The table lists 11 crystals of space group Pm with their degree of spin polarisation near the Fermi level and net spin moment per atom, calculated with PBEsol in GPAW. The crystal structures had been relaxed beforehand with PBE. The column of mean atomic mass was obtained from the formula alone.

| crystal | mean atomic mass (u) | degree of spin polarisation (%) | net moment per atom (μB) |
|---|---|---|---|
| NaLiMn2S4 | 33.51 | 100.0 | 1.00 |
| Mn3FeP4 | 43.07 | 50.2 | 0.56 |
| CoNiRu2Si4 | 54.01 | 1.5 | 0.02 |
| NaLiMn2Se4 | 56.96 | 99.7 | 1.00 |
| Fe3Rh3AsP2 | 68.13 | 77.7 | 0.69 |
| Fe4CoNi4Pt | 71.22 | 52.4 | 1.53 |
| NaLiMn2Te4 | 81.28 | 50.6 | 1.02 |
| NiPt2RuSi4 | 82.78 | 0.8 | 0.03 |
| TaVSe5 | 89.54 | 38.1 | 0.10 |
| Hf3MoSi4 | 92.97 | 9.4 | 0.05 |
| MnFe4Pd3Pt2 | 98.77 | 51.1 | 1.75 |

A tendency is seen for the degree of spin polarisation near the Fermi level to be higher in crystals whose net spin moment per atom is larger. An exception is MnFe4Pd3Pt2: its net spin moment per atom is larger than that of NaLiMn2S4 (1.75 μB against 1.00 μB), yet its degree of spin polarisation near the Fermi level is lower (51.1 % against 100.0 %). The 3 crystals that contain silicon have a mean net spin moment per atom of 0.03 μB, the others one of 0.96 μB.